Mean nearest-neighbour distance, density and formation energy of crystals that contain copper, calculated values

The following table holds 11 crystals that contain copper together with their mean nearest-neighbour distance, density and formation energy, all calculated by me with PBE+D3(BJ) in CP2K 2026.2.

```
crystal    structure  mean nearest-neighbour distance (Å)  density (g/cm³)  formation energy (eV/atom)
CuAuSn2        P-31m                                2.712            9.791                       −0.06
CuAg5Ge2          Pm                                2.767            9.503                        0.09
InCu2Ag           Pm                                2.660            9.500                        0.05
AlCu5AgSn        R3m                                2.492            8.437                        0.03
CuSn       NiAs type                                2.619            7.967                        0.01
BaCuSnO4        I4mm                                2.141            6.405                       −1.38
InCuO           C2/c                                2.020            5.829                       −0.38
CuBr        P6_3/mmc                                2.402            5.524                       −0.34
CuCl2       fluorite                                2.650            3.897                       −0.15
Na5CuSb2        R-3m                                2.902            3.389                       −0.29
Al2CuS4          R3m                                2.269            3.173                       −0.87
```

Crystals with a higher density mostly have a higher formation energy as well. I note an exception in BaCuSnO4 and Na5CuSb2: BaCuSnO4 has the higher density (6.405 g/cm³, against 3.389 g/cm³ for Na5CuSb2), while its formation energy of −1.38 eV/atom is lower than the −0.29 eV/atom of Na5CuSb2.

A further exception is CuAuSn2 against InCu2Ag: CuAuSn2 has the higher density (9.791 g/cm³ versus 9.500 g/cm³), but its formation energy is lower, at −0.06 eV/atom compared with 0.05 eV/atom. I average the formation energy separately: 0.06 eV/atom for the 3 crystals that contain silver, and −0.43 eV/atom for the rest. I find the highest formation energy for CuAg5Ge2 (0.09 eV/atom) and the lowest for BaCuSnO4 (−1.38 eV/atom).